PBEsol calculations with VASP were performed for 12 point defects in crystals that contain strontium, and the resulting outward shift of the neighbours, defect formation energy, maximum shift of a host atom and gap between filled and empty levels are given in the table.

```
crystal     crystal structure                                                                        defect  mean outward shift of neighbours (Å)  defect formation energy (eV)  max. shift of a host atom (Å)  gap between filled and empty levels (eV)
Sr2NCl                   R-3m          Cl vacancy, +1% biaxial strain in the (0001) plane, cell of 27 atoms                                  0.00                           4.5                            0.0                                      0.40
BaSrZrHfO6             P4/mmm                                           Hf-on-Zr antisite, cell of 40 atoms                                 -0.01                          -0.5                            0.0                                      3.33
SrZn2P2                 P-3m1                                                  Sr vacancy, cell of 29 atoms                                  0.01                           4.4                            0.0                                      0.00
Sr3Te2Se                P-6m2                                                  Se vacancy, cell of 23 atoms                                  0.04                           4.6                            0.0                                      0.00
Sr2ZrTiO6                I4/m                                     O vacancy (6-fold site), cell of 29 atoms                                  0.06                           6.3                            0.1                                      0.00
Sr2MgH6                 P-3m1                                                   H vacancy, cell of 26 atoms                                 -0.03                           1.2                            0.1                                      0.39
Sr2TiMnO6               Fm-3m                                                   O vacancy, cell of 39 atoms                                  0.05                           3.6                            0.1                                      0.00
SrSn2As2                 R-3m        As vacancy, +1.6% biaxial strain in the (0001) plane, cell of 34 atoms                                 -0.06                           2.0                            0.2                                      0.00
SrTiO3       cubic perovskite                                           Sr-on-Ti antisite, cell of 40 atoms                                  0.16                          10.4                            0.2                                      0.00
SrSi2                  P4_132                                                  Sr vacancy, cell of 23 atoms                                  0.06                           2.8                            0.2                                      0.00
Ba5SrO6                  C2/m                                    Ba vacancy (site 1 of 3), cell of 23 atoms                                  0.25                           6.6                            0.3                                      0.00
SrLaGaO4                 Imm2  Ga-on-Sr antisite, −1.5% biaxial strain in the (100) plane, cell of 35 atoms                                  0.00                           4.7                            0.3                                      0.54
```

The upper end of the defect formation energy range is occupied by the Sr-on-Ti antisite in SrTiO3 (10.4 eV) and the lower end by the Hf-on-Zr antisite in BaSrZrHfO6 (-0.5 eV). In most cases, the outward shift of the neighbours is larger where the defect formation energy is higher. One counterexample is found in the Ga-on-Sr antisite in SrLaGaO4, whose defect formation energy is higher than that of the Sr vacancy in SrSi2 (4.7 eV against 2.8 eV) while its outward shift of the neighbours is smaller (0.00 Å against 0.06 Å). A mean defect formation energy of 6.8 eV is found for the 3 crystals that contain titanium, and of 3.4 eV for the others. The defects are treated as neutral, and their energies refer to atoms exchanged with the pure elements.